### Band gap, density and volume per atom across crystals of space group R-3m that contain oxygen, computed values

The values in the table are computed ones: the band gap, density and volume per atom of 8 crystals of space group R-3m that contain oxygen, from LDA runs in GPAW 26.7.0. The mean atomic mass in the table is not a result of the calculations but follows directly from the formula.

| crystal | band gap (eV) | density (g/cm³) | volume per atom (Å³) | mean atomic mass (u) |
|---|---|---|---|---|
| AgBiO2 | 0.67 | 8.26 | 17.5 | 87.2 |
| CoAgO2 | 0.00 | 8.20 | 10.1 | 49.7 |
| CuRhO2 | 0.69 | 7.31 | 11.3 | 49.6 |
| Fe2CO | 0.00 | 7.08 | 8.2 | 34.9 |
| Zr3SiO8 | 2.66 | 5.90 | 10.1 | 35.8 |
| Ga6O | 0.00 | 5.10 | 20.2 | 62.0 |
| NiO2 | 0.86 | 4.88 | 10.3 | 30.2 |
| RbKSn2O3 | 0.81 | 4.71 | 20.6 | 58.6 |

- In the volume per atom column the two ends are RbKSn2O3 and Fe2CO: RbKSn2O3 has the largest volume per atom with 20.6 Å³, and Fe2CO the smallest volume per atom with 8.2 Å³.
- If you compare two crystals from the table, the one with the larger volume per atom usually also has the higher mean atomic mass.
- Compare RbKSn2O3 with AgBiO2. Although RbKSn2O3 has a larger volume per atom (20.6 Å³ versus 17.5 Å³), its mean atomic mass is lower (58.6 u versus 87.2 u).